In this example we consider 13 crystals of space group P6/mmm. For each of them the minimum optical phonon frequency, density and maximum zone-centre phonon frequency without LO shift were calculated at the MACE-MPA-0 level using MACE 0.3.16, and the results are collected in the following table.

| crystal | min. optical phonon at Γ (cm⁻¹) | density (g/cm³) | max. phonon at Γ, no LO shift (cm⁻¹) |
|---|---|---|---|
| ZrRu6Si6 | -174.5 | 7.7 | 382.24 |
| TlAs2 | -83.1 | 8.3 | 83.12 |
| CaZrPd6Si4 | -74.5 | 7.3 | 393.58 |
| CaZn10Cd | -34.6 | 6.4 | 224.81 |
| LaIr5 | 32.1 | 16.7 | 170.87 |
| ThAu2 | 49.4 | 15.1 | 130.84 |
| HfP2 | 84.0 | 8.0 | 273.14 |
| Li2LaAl3 | 92.0 | 3.3 | 468.37 |
| LuSi2 | 135.5 | 7.3 | 432.84 |
| YB2 | 324.0 | 5.1 | 596.86 |
| MgB2 | 327.8 | 2.7 | 583.71 |
| CrB2 | 372.7 | 5.4 | 916.99 |
| VB2 | 443.9 | 5.1 | 890.80 |

Of the crystals in the table, LaIr5 has the highest density, 16.7 g/cm³, and MgB2 has the lowest, 2.7 g/cm³. The table suggests an inverse connection between maximum zone-centre phonon frequency without LO shift and density. Crystals with a higher maximum zone-centre phonon frequency without LO shift usually show a lower density.

Not every crystal fits this picture. For CrB2 the maximum zone-centre phonon frequency without LO shift is 916.99 cm⁻¹, which is higher than the 468.37 cm⁻¹ of Li2LaAl3, but for Li2LaAl3 the density is 3.3 g/cm³, and that of CrB2, 5.4 g/cm³, is higher. It is useful to divide the table into two groups. For the 4 crystals that contain boron, the mean density is 4.6 g/cm³. For the other crystals it is 8.9 g/cm³. It is customary to report imaginary phonon frequencies as negative values, and the table follows that practice. A negative frequency therefore shows that the structure is not stable in this form.